The table holds calculated density and volume per atom. It covers 16 crystals that contain hydrogen. The calculations used PBE in VASP 6.6.1.

\begin{tabular}{lrr}
\hline
crystal & density (g/cm³) & volume per atom (Å³) \\
\hline
NaH6 (P1) & 0.5 & 14.7 \\
Rb2H (P4/nmm) & 1.7 & 55.1 \\
SnH2 (P1) & 2.8 & 24.0 \\
Cu2H3 (Pmmm) & 3.3 & 13.2 \\
CuH2 (CdI2 type) & 4.0 & 9.1 \\
CuH5 (F-43m) & 4.0 & 4.8 \\
CuMoH6 (Pm-3m) & 4.0 & 8.6 \\
ZnH3 (Cu3Au type) & 4.5 & 6.3 \\
Sn3H (P6\_3/mmc) & 6.5 & 22.8 \\
Sn5H (P-6m2) & 6.6 & 24.8 \\
BiH4 (P4/mmm) & 7.4 & 9.6 \\
HgH3 (P6/mmm) & 7.6 & 11.1 \\
PrRh3H (P6\_3/mcm) & 8.0 & 18.8 \\
Fe4Ni4H (P4/mmm) & 8.2 & 10.3 \\
GdAu2H (P4/mmm) & 10.1 & 22.7 \\
Hf2H3 (R32) & 11.8 & 10.1 \\
\hline
\end{tabular}

In this table the volume per atom and the density show no clear relation. For any crystal, density equals mean atomic mass over volume per atom. In u and Å³, the conversion factor to g/cm³ is 1.6605. Hf2H3 has the highest density in the table, 11.8 g/cm³. NaH6 has the lowest density, 0.5 g/cm³.